The table below lists the mean nearest-neighbour distance and formation energy of 14 crystals that contain magnesium, as calculated with MACE-MPA-0 in MACE 0.3.16.

| crystal | mean nearest-neighbour distance (Å) | formation energy (eV/atom) |
|---|---|---|
| Na2MgSiO4 (Pc) | 1.8596 | −2.596 |
| MgCuO2 (P2_1/m) | 2.0036 | −1.696 |
| Mg3SnO4 (C2/m) | 2.1245 | −2.223 |
| MgSn (Pmmn) | 3.0386 | −0.091 |
| BaMgBiCl (P4/nmm) | 2.7674 | −1.156 |
| MgAgSb (P4/nmm) | 2.9137 | −0.143 |
| MgZnO2 (Fd-3m) | 2.1352 | −2.134 |
| Mg2SnO4 (spinel) | 2.0239 | −2.382 |
| Mg3CdO4 (C2/m) | 2.1310 | −2.356 |
| MgS (NiAs type) | 2.6131 | −1.403 |
| YMg2 (P6_3/mmc) | 3.2786 | 0.036 |
| MgMnTeSe (Cm) | 2.8033 | −0.621 |
| MgSnO2 (P2_1/m) | 2.0543 | −1.942 |
| MgCu6O7 (C2/m) | 2.0416 | −0.861 |

The mean nearest-neighbour distance is largest for YMg2, at 3.2786 Å, and smallest for Na2MgSiO4, at 1.8596 Å. On the whole, the crystals with the larger mean nearest-neighbour distance are also those with the higher formation energy. Compare MgZnO2 with MgCu6O7. The mean nearest-neighbour distance is larger for MgZnO2 (2.1352 Å, against 2.0416 Å), while the formation energy of MgZnO2 is lower (−2.134 eV/atom, against −0.861 eV/atom). Mg2SnO4 (mean nearest-neighbour distance 2.0239 Å, formation energy −2.382 eV/atom) and MgCu6O7 (mean nearest-neighbour distance 2.0416 Å, formation energy −0.861 eV/atom) agree closely in the first property and differ clearly in the second.